Crystals of space group P4/nmm: computed band gaps

Using FLEUR with LDA, the band gaps were calculated for 12 crystals of space group P4/nmm, and the table below gives the values. Before these calculations, all structures were relaxed with rev-vdW-DF2. The mean atomic mass follows from the chemical formula alone and is not a result of the calculations.

| crystal | mean atomic mass (u) | band gap (eV) |
|---|---|---|
| Ta2Te | 163.2 | 0.00 |
| Pb2TeSe | 155.2 | 0.35 |
| Pb2SeS | 131.4 | 0.24 |
| TlF | 111.7 | 2.74 |
| PbO | 111.6 | 1.25 |
| GaSb | 95.7 | 0.00 |
| SnPbO2 | 89.5 | 0.64 |
| SnS | 75.4 | 0.22 |
| SnO | 67.4 | 0.18 |
| Cu3Se2S | 63.4 | 0.00 |
| GeO | 44.3 | 0.99 |
| FeS | 44.0 | 0.00 |

The band gap shows no steady trend through GeO 0.99 eV, SnO 0.18 eV, PbO 1.25 eV, where a single element descends its group. Here, band gap and mean atomic mass vary without any clear connection between them.

It is common for LDA to give band gaps smaller than those measured.